# Crystals of space group P4/mmm that contain oxygen: density of states near the Fermi level, volume per atom and density

Calculations with PBEsol in the unnamed plane-wave code gave the density of states near the Fermi level, volume per atom and density listed here for 10 crystals of space group P4/mmm that contain oxygen.

\begin{tabular}{lrrr}
\hline
crystal & DOS within 0.2 eV of the Fermi level (states/eV per atom) & volume per atom (Å³) & density (g/cm³) \\
\hline
PrBi2IO4 & 1.05 & 18.515 & 8.41 \\
PrBi2BrO4 & 1.05 & 17.437 & 8.37 \\
PrBi2ClO4 & 1.06 & 16.830 & 8.12 \\
SrNb2PbO6 & 0.31 & 13.076 & 7.32 \\
Sr2ZrRuO6 & 0.35 & 13.027 & 5.91 \\
Ba2NbFeO6 & 0.26 & 13.023 & 6.62 \\
SrTa2SnO6 & 0.39 & 13.013 & 8.48 \\
Ba2MgCrO6 & 0.34 & 12.461 & 5.96 \\
Ca2VMnO6 & 0.22 & 10.454 & 4.48 \\
Ni8CO & 1.34 & 10.105 & 8.18 \\
\hline
\end{tabular}

The density is highest for SrTa2SnO6 (8.48 g/cm³) and lowest for Ca2VMnO6 (4.48 g/cm³). A higher density is, as a rule, accompanied by a higher density of states near the Fermi level. Compare SrTa2SnO6 and PrBi2ClO4: the density is 8.48 g/cm³ for SrTa2SnO6 and 8.12 g/cm³ for PrBi2ClO4, while the density of states near the Fermi level is 0.39 states/eV per atom and 1.06 states/eV per atom. So the crystal with the higher density here has the lower density of states near the Fermi level. Going down the group gives a density that rises throughout: PrBi2ClO4 8.12 g/cm³, PrBi2BrO4 8.37 g/cm³, PrBi2IO4 8.41 g/cm³.